Computed electron affinity, ionisation energy and minimum direct gap for films that contain titanium

For each of 9 films that contain titanium, the table gives the electron affinity, ionisation energy and minimum direct gap, computed with PW91 using the GPAW 26.7.0 code. The structures used here come from an earlier relaxation with PBEsol, a different method from the one used for the values.

```
crystal            crystal structure                     film  electron affinity (eV)  ionisation energy (eV)  minimum direct gap (eV)
Ti4SeO7(100)                       –  12 Å, Se at the surface                     5.4                     6.5                    1.349
TiSiC2(11-20)                   P3m1                    8.1 Å                     3.4                     4.4                    1.046
MgTiNi2Bi2(11-20)                R3m                    4.3 Å                     3.9                     4.2                    0.363
ZrTiO4(100)                   Pmn2_1                    7.8 Å                     3.5                     7.4                    3.874
Ti2SeO3(001)                       –   9 Å, Se at the surface                     5.0                     6.7                    1.882
TiO2(100)                          –   12 Å, O at the surface                     4.5                     6.1                    1.894
HfTiO4(110)                   I4_1md                    4.7 Å                     4.1                     7.9                    3.781
Ti4SO7(100)                        –   12 Å, S at the surface                     5.5                     6.9                    1.656
Ti2SO3(001)                        –    9 Å, S at the surface                     5.2                     7.2                    2.183
```

The minimum direct gap and the ionisation energy move together for most of these crystals, a larger minimum direct gap generally coming with a higher ionisation energy. The comparison of TiO2(100) with Ti4SO7(100) goes against the trend. With 1.894 eV to 1.656 eV, TiO2(100) has the larger minimum direct gap, but with 6.1 eV to 6.9 eV, its ionisation energy is the lower of the two. ZrTiO4(100) has the largest minimum direct gap in the table, 3.874 eV, and MgTiNi2Bi2(11-20) the smallest minimum direct gap, 0.363 eV.